# On the volume per atom and formation energy of crystals of space group R3m

The following table gathers calculated volume per atom and formation energy for 7 crystals of space group R3m. The calculations were performed in CP2K at the PBEsol level.

```
crystal,volume per atom (Å³),formation energy (eV/atom)
BaSrHf2O6,14.0,-3.525
AlIn4N5,14.8,-0.245
YTaNi2Sn2,19.4,-0.449
AlIn4P5,24.7,-0.272
GaIn6As6N,26.4,-0.010
AlIn4As5,27.8,-0.219
ZrGe5Sn4,29.8,0.177
```

No crystal in the table exceeds ZrGe5Sn4 in volume per atom (29.8 Å³), and none falls below BaSrHf2O6 (14.0 Å³). The formation energy and the volume per atom broadly rise together: where the one is higher, the other is usually larger as well. Compare AlIn4N5 with YTaNi2Sn2: the formation energy is higher for AlIn4N5 (-0.245 eV/atom, against -0.449 eV/atom), whereas the volume per atom is smaller (14.8 Å³, against 19.4 Å³). Down the group, the volume per atom increases steadily: AlIn4N5 14.8 Å³, AlIn4P5 24.7 Å³, AlIn4As5 27.8 Å³.